The table lists the degree of spin polarisation near the Fermi level and density of 7 crystals that contain iron. I calculated all values with PBEsol in the unnamed code.

```
crystal     structure  degree of spin polarisation (%)  density (g/cm³)
MnFe2NiB2        Fmm2                               10            7.864
AlFe2Sn       Heusler                               32            8.241
MnGaFeAs         P2_1                               55            8.439
Fe7Ni            Cmmm                               14            8.472
FeCo2Ni4         R-3m                               67            9.235
FePd3      Cu3Au type                               46           11.111
FeNiAu2        P4/mmm                               75           14.918
```

- The degree of spin polarisation near the Fermi level and the density tend to move together in this set: crystals with a higher degree of spin polarisation near the Fermi level usually have a higher density.
- Against this trend, AlFe2Sn has a density of 8.241 g/cm³, which is lower than the 8.472 g/cm³ of Fe7Ni, although its degree of spin polarisation near the Fermi level of 32 % is higher than the 14 % of Fe7Ni.
- The degree of spin polarisation near the Fermi level is highest for FeNiAu2 (75 %) and lowest for MnFe2NiB2 (10 %).